# Band gaps for a set of crystals of space group C2/m that contain oxygen

We calculated the band gaps of 10 crystals of space group C2/m that contain oxygen with r2SCAN+rVV10. The runs were done in VASP. The table shows the results. Before these calculations, the structures were relaxed with PBE. The column for mean atomic mass follows directly from each formula.

| crystal | mean atomic mass (u) | band gap (eV) |
|---|---|---|
| Ba2TaBiO6 | 76.1 | 2.8 |
| Sr2TiSnO6 | 43.8 | 3.2 |
| Sr2ZrPbO6 | 57.0 | 2.4 |
| HfRuPb2O6 | 79.0 | 0.0 |
| ZrSi3O8 | 25.3 | 3.6 |
| Al2O3 | 20.4 | 5.1 |
| LuInO3 | 67.6 | 3.0 |
| Sr2NbSnO6 | 48.3 | 0.0 |
| CrPtO2 | 69.8 | 0.0 |
| In3Au5O4 | 116.1 | 0.0 |

Crystals with a higher mean atomic mass mostly have a smaller band gap. Compare Ba2TaBiO6 and Sr2NbSnO6. Ba2TaBiO6 has a higher mean atomic mass, 76.1 u against 48.3 u. Yet its band gap is larger, 2.8 eV against 0.0 eV.